**Calculated mean nearest-neighbour distance and formation energy of crystals of space group Cmmm**

Below are the mean nearest-neighbour distance and formation energy of 8 crystals of space group Cmmm. These were computed, not measured. We used PBEsol as run in VASP 6.6.1. The mean atomic mass was not a result of the calculations. It followed from the formula.

```
crystal        mean atomic mass (u)  mean nearest-neighbour distance (Å)  formation energy (eV/atom)
HfMoS4                           67                                2.403                      −0.919
Hf4TiTaNb2Si8                    85                                2.619                      −0.476
YIn3N4                           61                                2.324                      −0.371
VFe                              53                                2.451                      −0.138
V5Al                             47                                2.497                      −0.096
Fe2CoNi9                         58                                2.454                      −0.039
ZrTiW12                         168                                2.718                       0.011
Hf2Ag                           155                                2.963                       0.080
```

The largest mean nearest-neighbour distance belonged to Hf2Ag. It came to 2.963 Å. The smallest belonged to YIn3N4, at 2.324 Å. We saw a tendency in the table. Where the formation energy was higher, the mean nearest-neighbour distance was mostly larger too. Compare VFe with Hf4TiTaNb2Si8. The formation energy of VFe was −0.138 eV/atom, that of Hf4TiTaNb2Si8 was −0.476 eV/atom. The mean nearest-neighbour distance came to 2.451 Å and 2.619 Å. So the mean nearest-neighbour distance of VFe was smaller, against the tendency.